## Computed surface energy and mean nearest-neighbour distance, films with (311) faces

Calculations with MEAM in LAMMPS 22 Jul 2025 gave the surface energy and mean nearest-neighbour distance of the 8 films with (311) faces in this table.

```
crystal     crystal structure    film  surface energy (J/m²)  mean nearest-neighbour distance (Å)
Cu3Pt(311)         Cu3Au type   4.4 Å                  1.629                                 2.49
Pd(311)                   fcc   8.2 Å                  1.732                                 2.69
Pt(311)                   fcc   3.5 Å                  1.875                                 2.63
MnNi3(311)         Cu3Au type   6.3 Å                  1.933                                 2.45
AlNi3(311)         Cu3Au type   6.4 Å                  2.077                                 2.46
Co(311)                   fcc  13.8 Å                  2.287                                 2.45
Rh(311)                   fcc  12.5 Å                  2.947                                 2.69
Ir(311)                   fcc  13.9 Å                  3.099                                 2.71
```

No clear link between surface energy and mean nearest-neighbour distance appears in these data. The surface energy ranges from 1.629 J/m² for Cu3Pt(311) to 3.099 J/m² for Ir(311).